Point defects in crystals that contain silicon: distance to the site's neighbours and change in volume per atom

We calculated the distance to the site's neighbours and change in volume per atom of 9 point defects in crystals that contain silicon with PBEsol, using GPAW, and list them in the table.

| crystal | crystal structure | defect | mean distance to neighbours (Å) | change in volume (%) |
|---|---|---|---|---|
| Si3Ge5 | P3m1 | 8.33% Sb | 2.627 | 2.2 |
| SiGe2 | P3m1 | 4.17% Sb | 2.589 | 1.6 |
| TiSiC2 | P3m1 | 25% V, +2% biaxial strain in the (0001) plane | 1.942 | -0.5 |
| Si5Ge3 | P3m1 | B-doped, cell of 32 atoms | 2.125 | -2.7 |
| TiCoSi | P-62m | 16.7% As | 2.439 | 0.9 |
| Si2GeC | Cm | 25% As | 2.383 | 0.1 |
| Si4GeSn2C5 | Cm | 25% B | 1.773 | -6.6 |
| CoSi2 | fluorite | 12.5% Ge | 2.349 | 1.7 |
| SiGe2Pb | Pmm2 | 12.5% P | 2.572 | 0.5 |

Crystals with a larger distance to the site's neighbours tend to have a larger change in volume per atom as well. One exception is SiGe2Pb with 12.5% P, which has a larger distance to the site's neighbours than CoSi2 with 12.5% Ge (2.572 Å against 2.349 Å) but a smaller change in volume per atom (0.5 % against 1.7 %). The largest change in volume per atom belongs to Si3Ge5 with 8.33% Sb (2.2 %) and the smallest to Si4GeSn2C5 with 25% B (-6.6 %).